**Comparing mean nearest-neighbour distance and transverse speed of sound in crystals with the cubic perovskite structure**

Here we have 6 crystals with the cubic perovskite structure, and for each one the table lists the mean nearest-neighbour distance and transverse speed of sound, all calculated with r2SCAN in VASP 6.6.1.

```
crystal	mean nearest-neighbour distance (Å)	transverse speed of sound (km/s)
CsSnI3	3.380	1.43
CsSnBr3	3.151	1.55
CsSnCl3	3.017	1.79
RbBiO3	2.310	3.31
SrMoO3	2.153	3.82
CaMoO3	2.130	3.76
```

If we look down the transverse speed of sound column, SrMoO3 has the highest transverse speed of sound, 3.82 km/s, while CsSnI3 has the lowest transverse speed of sound, 1.43 km/s. Most of the time, the crystal with the higher transverse speed of sound is the one with the smaller mean nearest-neighbour distance. Take SrMoO3 and CaMoO3, though. The transverse speed of sound of SrMoO3 is higher, 3.82 km/s to 3.76 km/s, but its mean nearest-neighbour distance, at 2.153 Å, is larger than the 2.130 Å of CaMoO3.